Using UPET 0.3.1, the formation energy, shear modulus and Debye temperature of 10 crystals that contain silicon were calculated with PET-OMat-S. The results are tabulated below. No calculation is involved in the mean atomic mass, which is fixed by the formula.

| crystal | structure | formation energy (eV/atom) | shear modulus (GPa) | elastic Debye temperature (K) | mean atomic mass (u) |
|---|---|---|---|---|---|
| V3MnFe4Co4Si4 | P-43m | -0.46 | 99.6 | 552.3 | 48.7 |
| Si4GeC5 | I-4 | -0.14 | 173.5 | 1004.8 | 24.5 |
| Si5GeSnC5 | P3 | 0.10 | 128.9 | 773.8 | 32.7 |
| CoNiMoSi3 | R3m | -0.25 | 63.4 | 453.0 | 49.6 |
| Hf2SiN4 | Imma | -1.23 | 90.3 | 466.2 | 63.0 |
| Ti3CoSi4 | Pm | -0.57 | 70.9 | 537.7 | 39.4 |
| TiWSi2 | Pmc2_1 | -0.39 | 91.3 | 453.4 | 72.0 |
| Ni3IrSi4 | Cc | -0.54 | 69.1 | 424.8 | 60.1 |
| Ni4PtSi2Ge | Pmm2 | -0.31 | 44.6 | 317.0 | 69.8 |
| NiMoSi2 | P2_1 | -0.35 | 71.9 | 464.7 | 52.7 |

The highest Debye temperature in the table is found for Si4GeC5 (1004.8 K), the lowest for Ni4PtSi2Ge (317.0 K). Crystals with a higher Debye temperature mostly have a higher shear modulus as well. An exception is seen for Ti3CoSi4 and TiWSi2: Ti3CoSi4 has the higher Debye temperature of the two (537.7 K against 453.4 K), yet its shear modulus is lower (70.9 GPa against 91.3 GPa). The 3 crystals that contain germanium have a mean Debye temperature of 698.5 K, against 478.9 K for the remaining crystals.